# Current results on density and volume per atom for crystals of space group P3m1

In this round I calculated density and volume per atom for 11 crystals of space group P3m1 using the unnamed plane-wave code with PBE+D3(BJ), and I list the values here. Mean atomic masses follow from the formulas alone. They are not output of the calculations.

\begin{tabular}{lrrr}
\hline
crystal & density (g/cm³) & volume per atom (Å³) & mean atomic mass (u) \\
\hline
NbWTeSe3 & 8.219 & 21.59 & 107 \\
AuBiS2 & 7.413 & 26.32 & 118 \\
AlGa3Te2Se2 & 4.948 & 27.24 & 81 \\
Ti2SeS3 & 4.019 & 18.65 & 45 \\
W3MoSe6S2 & 8.555 & 19.17 & 99 \\
Hf2V2SeS7 & 5.454 & 19.34 & 64 \\
TaWSe3S & 8.799 & 19.93 & 106 \\
ReMoSeS3 & 7.219 & 17.53 & 76 \\
TaMoSe2S2 & 7.155 & 19.30 & 83 \\
Ga4TeSeS2 & 4.712 & 24.21 & 69 \\
Ti3ReSe3S5 & 5.275 & 19.07 & 61 \\
\hline
\end{tabular}

Among these results, Ti2SeS3 has the lowest density (4.019 g/cm³) and TaWSe3S the highest density (8.799 g/cm³). On the whole, a higher mean atomic mass is mostly found in the crystals whose density is higher. The trend fails for W3MoSe6S2 and AuBiS2. W3MoSe6S2 leads in density, 8.555 g/cm³ to 7.413 g/cm³, and yet its mean atomic mass of 99 u is lower than the 118 u of AuBiS2. Although the atoms of AuBiS2 are heavier on average than those of W3MoSe6S2, AuBiS2 has the lower density. This is because its volume per atom is 26.32 Å³, against 19.17 Å³ for W3MoSe6S2, and density is mean atomic mass over volume per atom. Another exception comes from Hf2V2SeS7 and AlGa3Te2Se2. Although Hf2V2SeS7 has the higher density of the two (5.454 g/cm³ versus 4.948 g/cm³), its mean atomic mass (64 u) is lower than that of AlGa3Te2Se2 (81 u). I find AlGa3Te2Se2 to be the less dense crystal despite its heavier atoms. Each atom takes up more room (27.24 Å³ for AlGa3Te2Se2, 19.34 Å³ for Hf2V2SeS7), and because density is the mean atomic mass divided by the volume per atom, the extra room outweighs the extra mass. I split the table: the mean density is 8.524 g/cm³ for the 3 crystals that contain tungsten and 5.774 g/cm³ for the remaining ones.